Young's modulus, density and mean nearest-neighbour distance of crystals of space group I4_1/amd

For 10 crystals of space group I4_1/amd, the table gives the Young's modulus, density and mean nearest-neighbour distance as calculated with PET-OMat-S in UPET. The mean atomic mass follows from the formula alone and was not calculated.

```
crystal	Young's modulus (GPa)	density (g/cm³)	mean nearest-neighbour distance (Å)	mean atomic mass (u)
Pt4SiGe	146.14	14.861	2.5096	146.84
Co3Ni2Pt	237.28	11.560	2.4997	81.54
BiO2	59.52	7.347	2.2458	80.33
Ge	117.51	6.234	2.6565	72.63
CeO2	61.80	5.234	2.2400	57.37
YScN2	306.76	5.098	2.2956	40.47
ZrO2	120.28	4.674	2.0833	41.07
Si2Sn	97.69	3.860	2.4798	58.29
SiO2	376.71	3.771	1.7726	20.03
Si2Ge	134.29	3.335	2.3905	42.93
```

In most cases, a crystal with a larger mean nearest-neighbour distance also has a higher mean atomic mass. One exception is Ge compared with Co3Ni2Pt: a larger mean nearest-neighbour distance (2.6565 Å against 2.4997 Å), but a lower mean atomic mass (72.63 u against 81.54 u).